## Titanium vacancies and their maximum shift of a host atom and outward shift of the neighbours

The table contains 19 titanium vacancies. For each crystal it shows the maximum shift of a host atom and outward shift of the neighbours, calculated with SevenNet-l3i5 in SevenNet.

| crystal | crystal structure | defect | max. shift of a host atom (Å) | mean outward shift of neighbours (Å) |
|---|---|---|---|---|
| HfTi2C3 | P-3m1 | Ti vacancy, cell of 23 atoms | 0.098 | 0.08 |
| Ba3Ti2TaO9 | P4/mmm | Ti vacancy, cell of 29 atoms | 0.220 | 0.17 |
| HfTiC2 | R-3m | Ti vacancy, cell of 27 atoms | 0.133 | 0.12 |
| ZrTi4N5 | I4/m | Ti vacancy, cell of 29 atoms | 0.148 | 0.11 |
| HfTi2N3 | I4/mmm | Ti vacancy, cell of 29 atoms | 0.147 | 0.10 |
| HfTiN2 | P4/mmm | Ti vacancy, +2% biaxial strain in the (001) plane, cell of 31 atoms | 0.121 | 0.12 |
| TiTaC2 | Pmm2 | Ti vacancy, cell of 31 atoms | 0.274 | 0.17 |
| Ti8C5 | R-3m | Ti vacancy (3-fold site), cell of 25 atoms | 0.093 | 0.09 |
| TiAlCu | P3m1 | Ti vacancy, cell of 26 atoms | 0.030 | -0.02 |
| Ti3PtSi4 | Pm | Ti vacancy (site 2 of 3), cell of 31 atoms | 0.104 | -0.06 |
| Ti5Si3 | P6_3/mcm | Ti vacancy (15-fold site), cell of 31 atoms | 0.086 | 0.00 |
| La2Ti2SiO9 | C2/m | Ti vacancy (site 1 of 2), cell of 27 atoms | 0.290 | 0.17 |
| LiTi2O4 | spinel | Ti vacancy, cell of 27 atoms | 0.279 | 0.20 |
| Mg2TiSiO6 | R3 | Ti vacancy, cell of 39 atoms | 0.425 | 0.20 |
| TiH2 | fluorite | Ti vacancy, cell of 47 atoms | 0.062 | 0.06 |
| BaSrTi2O6 | P4mm | Ti vacancy (6-fold site), cell of 29 atoms | 0.361 | 0.17 |
| Ti2CN | P-3m1 | Ti vacancy (next to 3 C and 3 N), cell of 47 atoms | 0.111 | 0.10 |
| TiO2 | I4_1/amd | Ti vacancy, cell of 29 atoms | 0.222 | 0.14 |
| Ti2N | P4_2/mnm | Ti vacancy, cell of 23 atoms | 0.176 | 0.14 |

- If we take the 6 crystals that contain oxygen, their average outward shift of the neighbours is 0.18 Å. The remaining crystals average 0.08 Å.
- In general, the outward shift of the neighbours is larger where the maximum shift of a host atom is larger, although there are exceptions.
- Compare the Ti vacancy in Ti3PtSi4 and the Ti vacancy in TiH2. The Ti vacancy in Ti3PtSi4 has the larger maximum shift of a host atom, 0.104 Å against 0.062 Å. Its outward shift of the neighbours, however, is smaller: -0.06 Å against 0.06 Å.
- The tendency also fails for the Ti vacancy in HfTi2N3 and the Ti vacancy in HfTiN2. The Ti vacancy in HfTi2N3 has the larger maximum shift of a host atom of the two (0.147 Å and 0.121 Å), yet the outward shift of the neighbours of the Ti vacancy in HfTi2N3, 0.10 Å, is smaller than the 0.12 Å of the Ti vacancy in HfTiN2.